The table summarizes r2SCAN results from the unnamed code for the c-axis phonon-limited resistivity at 300 K, electron–phonon coupling constant and volume per atom of 13 crystals of space group P6_3/mmc.

\begin{tabular}{lrrr}
\hline
crystal & c-axis phonon-limited resistivity at 300 K (μΩ cm) & electron–phonon coupling λ & volume per atom (Å³) \\
\hline
Cu3Ir & 19.6 & 0.27 & 12.25 \\
Ti2GeC & 22.9 & 0.36 & 13.29 \\
ZrInNi2 & 23.2 & 0.34 & 15.90 \\
Hf2AlN & 23.7 & 0.33 & 15.63 \\
Ti2AlN & 24.3 & 0.28 & 13.07 \\
Ta2Al3Rh & 25.1 & 0.40 & 15.21 \\
ZrAlNi2 & 29.1 & 0.44 & 14.47 \\
Zr2AlN & 30.5 & 0.39 & 16.40 \\
Ti2Ga & 36.0 & 0.68 & 15.96 \\
Ti2Al & 41.0 & 0.47 & 16.45 \\
Ti2In & 43.0 & 0.75 & 18.39 \\
NbPt3 & 52.7 & 0.46 & 15.65 \\
ZrNi2Sb & 155.1 & 0.55 & 15.80 \\
\hline
\end{tabular}

At one end of the range sits ZrNi2Sb, with a c-axis phonon-limited resistivity at 300 K of 155.1 μΩ cm. At the other end is Cu3Ir, with 19.6 μΩ cm. The c-axis phonon-limited resistivity at 300 K and the electron–phonon coupling constant tend to rise together, with a higher c-axis phonon-limited resistivity at 300 K generally accompanied by a larger electron–phonon coupling constant.

Not every crystal follows this pattern. Compare Ti2AlN and Ti2GeC, whose c-axis phonon-limited resistivity at 300 K values are 24.3 μΩ cm and 22.9 μΩ cm, respectively. Although the c-axis phonon-limited resistivity at 300 K of Ti2AlN is higher, its electron–phonon coupling constant (0.28) is smaller than that of Ti2GeC (0.36). Moving one element down its group does not shift the c-axis phonon-limited resistivity at 300 K the same way at every step, as the series Ti2Al 41.0 μΩ cm, Ti2Ga 36.0 μΩ cm, Ti2In 43.0 μΩ cm shows.